### Values of density of states near the Fermi level and minimum optical phonon frequency calculated for crystals of three elements

The table lists the calculated density of states near the Fermi level and minimum optical phonon frequency of 10 crystals of three elements. All values were obtained with PBE in VASP.

| crystal | structure | DOS within 0.2 eV of the Fermi level (states/eV per atom) | min. optical phonon at Γ (cm⁻¹) |
|---|---|---|---|
| La3AlGe | Pm-3m | 1.108 | -60 |
| TaWN2 | Pmm2 | 0.404 | 133 |
| Hf3CN2 | I4/mmm | 0.234 | 126 |
| Zn2NiPd | Pmmm | 0.284 | 125 |
| HfBrCl | P4/nmm | 1.236 | -72 |
| AlGaAu | half-Heusler | 0.305 | 148 |
| CoCuSi2 | Pmn2_1 | 0.395 | 126 |
| HfTiGe2 | R-3m | 0.284 | 147 |
| Nb2AsP | Imm2 | 0.185 | 155 |
| CoNiSi4 | P4/mmm | 0.189 | 173 |

The minimum optical phonon frequencies and densities of states near the Fermi level in the table are broadly anticorrelated: crystals with a higher minimum optical phonon frequency mostly show a lower density of states near the Fermi level. Counter to this tendency, the density of states near the Fermi level of TaWN2 (0.404 states/eV per atom) is higher than that of Zn2NiPd (0.284 states/eV per atom), even though the minimum optical phonon frequency of TaWN2 is higher (133 cm⁻¹ vs 125 cm⁻¹). The highest density of states near the Fermi level in the table is found for HfBrCl, at 1.236 states/eV per atom, and the lowest for Nb2AsP, at 0.185 states/eV per atom. Imaginary phonon frequencies are listed as negative numbers in the table. Their presence shows that the structure is not stable in the given form.